The following table holds Young's modulus, formation energy and bulk modulus of 7 crystals that contain platinum, as computed with PET-OMat-S in UPET. Unlike the other columns, the mean atomic mass is read off the formula rather than computed.

| crystal | structure | mean atomic mass (u) | Young's modulus (GPa) | formation energy (eV/atom) | bulk modulus (GPa) |
|---|---|---|---|---|---|
| CoNi3PdPt3 | Pmm2 | 115.83 | 215.2 | -0.06 | 198.6 |
| Tl2Pt | I4/mcm | 201.28 | 47.9 | -0.07 | 56.8 |
| CuPtTe2 | P4/mmm | 128.46 | 52.0 | -0.08 | 90.5 |
| MnCoNi3Pt3 | Pmmm | 109.40 | 232.9 | -0.17 | 174.0 |
| LiAgPtH2 | C2/c | 62.38 | 73.0 | -0.21 | 67.5 |
| Zn3Pt3Sn2 | Pmm2 | 127.35 | 57.0 | -0.30 | 91.1 |
| Co3PtSi8 | Pmmm | 49.71 | 132.4 | -0.45 | 159.8 |

- The Young's modulus spans from 47.9 GPa for Tl2Pt to 232.9 GPa for MnCoNi3Pt3.
- The Young's modulus and the bulk modulus tend to rise together here: a higher Young's modulus usually comes with a higher bulk modulus.
- MnCoNi3Pt3 and CoNi3PdPt3 do not fit the tendency. With the higher Young's modulus (232.9 GPa against 215.2 GPa), MnCoNi3Pt3 still has the lower bulk modulus (174.0 GPa against 198.6 GPa).
- The 3 crystals that contain cobalt have a mean Young's modulus of 193.5 GPa. The others average 57.5 GPa.